### A table of mean nearest-neighbour distance, work function and density of states near the Fermi level for films that contain boron

The table below lists the mean nearest-neighbour distance, work function and density of states near the Fermi level of 8 films that contain boron, all calculated with PBEsol in the unnamed plane-wave code.

| crystal | crystal structure | film | mean nearest-neighbour distance (Å) | work function (eV) | DOS within 0.2 eV of the Fermi level (states/eV per atom) |
|---|---|---|---|---|---|
| AlBP2(100) | C2/m | 11.8 Å | 2.004 | 5.3 | 0.23 |
| WB3(10-10) | R-3m | 7.5 Å | 1.815 | 5.5 | 0.31 |
| MnFeB2(100) | – | 7 Å, Fe at the surface | 1.924 | 4.8 | 0.50 |
| TiNbB2(010) | Amm2 | 8.2 Å | 2.040 | 3.9 | 0.72 |
| Ta10B2C3S5(11-20) | – | 8 Å, B at the surface | 2.239 | 4.3 | 0.55 |
| HfB2(11-20) | – | 8 Å, Hf at the surface | 1.996 | 4.3 | 0.44 |
| NiB(001) | Cmcm | 10.4 Å | 1.928 | 5.3 | 0.28 |
| FeCoB2(100) | Pmn2_1 | 4.5 Å | 1.930 | 5.2 | 0.64 |

The largest work function in the table belongs to WB3(10-10) (5.5 eV). The smallest work function belongs to TiNbB2(010) (3.9 eV). Crystals with a higher density of states near the Fermi level tend to have a smaller work function, though there are exceptions. Counterexample: FeCoB2(100), density of states near the Fermi level 0.64 states/eV per atom, work function 5.2 eV, against HfB2(11-20), density of states near the Fermi level 0.44 states/eV per atom, work function 4.3 eV. The density of states near the Fermi level is higher for FeCoB2(100), the work function larger.